# Crystals of space group Amm2: Young's modulus, volume per atom, bulk modulus and minimum optical phonon frequency

The Young's modulus, volume per atom, bulk modulus and minimum optical phonon frequency given here for 10 crystals of space group Amm2 were calculated, with PET-OMat-S as the method and UPET as the code.

```
crystal	Young's modulus (GPa)	volume per atom (Å³)	bulk modulus (GPa)	min. optical phonon at Γ (cm⁻¹)
Ti3CoPd2Ge3	165	15.172	149.7	61
Mn2CrNi3P3	199	11.471	142.2	148
HfTiSi4	216	15.406	127.5	142
Zr3Ta3Ga4	220	18.277	135.9	88
Zr2VIr3Si3	244	15.470	198.4	57
ZrHf2Cr3N6	288	10.609	216.7	101
TaNb5P6	295	16.154	187.9	109
Co4Ru2WMo	337	12.449	254.8	112
IrRu5WMo	359	14.336	277.7	99
TaNb4N5	525	11.081	321.3	108
```

In most cases, the crystal with the higher bulk modulus also has the higher Young's modulus. Against the tendency, the Young's modulus of Ti3CoPd2Ge3 is lower than that of HfTiSi4 (165 GPa against 216 GPa), even though Ti3CoPd2Ge3 has the higher bulk modulus (149.7 GPa against 127.5 GPa).